### Single layers compared by band gap, mean nearest-neighbour distance and work function

The table below lists the band gap, mean nearest-neighbour distance and work function of 8 single layers, as calculated with r2SCAN in VASP.

\begin{tabular}{lrrr}
\hline
crystal & band gap (eV) & mean nearest-neighbour distance (Å) & work function (eV) \\
\hline
W2SnTe3Se2S & 0.00 & 2.594 & 4.81 \\
TaSnSe4 & 0.00 & 2.632 & 5.43 \\
ReSnS4 & 0.00 & 2.431 & 5.65 \\
TaWS4 & 0.00 & 2.426 & 5.98 \\
YCl & 0.00 & 2.772 & 4.61 \\
AgF2 & 0.00 & 2.086 & 7.24 \\
Nb3WTe6S2 & 0.00 & 2.588 & 5.15 \\
SiSn2Te4Se2 & 0.00 & 2.700 & 5.28 \\
\hline
\end{tabular}

Crystals with a larger work function tend, on the whole, to have a smaller mean nearest-neighbour distance. TaSnSe4 and Nb3WTe6S2 illustrate that the relation is not strict: TaSnSe4 has the larger work function of the two (5.43 eV against 5.15 eV), yet the larger mean nearest-neighbour distance (2.632 Å against 2.588 Å). The largest mean nearest-neighbour distance in the table belongs to YCl (2.772 Å), the smallest to AgF2 (2.086 Å).